**Computed band gap, mean nearest-neighbour distance and surface energy for a set of films with (11-20) faces that contain arsenic**

Each row gives the calculated band gap, mean nearest-neighbour distance and surface energy for one of 9 films with (11-20) faces that contain arsenic. The calculations used PBE, run in Quantum ESPRESSO 7.5.

| crystal | crystal structure | film | band gap (eV) | mean nearest-neighbour distance (Å) | surface energy (J/m²) |
|---|---|---|---|---|---|
| Al2Ga3As3P2(11-20) | R3m | 4.0 Å | 1.8 | 2.369 | 0.52 |
| Ga4InAs2P3(11-20) | R3m | 4.0 Å | 1.8 | 2.369 | 0.43 |
| Ga3SbAsP(11-20) | P3m1 | 4.1 Å | 1.4 | 2.420 | 0.37 |
| In2SbAs(11-20) | P3m1 | 6.8 Å | 0.8 | 2.714 | 0.34 |
| AlBAs2(11-20) | R3m | 7.4 Å | 0.7 | 2.166 | 0.53 |
| In3AsPN(11-20) | P3m1 | 6.1 Å | 0.4 | 2.366 | 0.45 |
| NiAs(11-20) | NiAs type | 3.6 Å | 0.0 | 2.336 | 0.54 |
| TiAs(11-20) | P6_3/mmc | 3.7 Å | 0.0 | 2.509 | 0.91 |
| La2Au2SnAs(11-20) | P-6m2 | 9.4 Å | 0.0 | 2.825 | 0.73 |

TiAs(11-20) shows the highest surface energy of the set, 0.91 J/m², and In2SbAs(11-20) the lowest, 0.34 J/m². The surface energy and the band gap broadly move in opposite directions across the table. Compare Al2Ga3As3P2(11-20) and In2SbAs(11-20). The surface energy is higher for Al2Ga3As3P2(11-20) (0.52 J/m²) than for In2SbAs(11-20) (0.34 J/m²), while the band gap is larger for Al2Ga3As3P2(11-20) (1.8 eV) than for In2SbAs(11-20) (0.8 eV). The 3 crystals that contain indium have a mean surface energy of 0.41 J/m², against 0.60 J/m² for the others.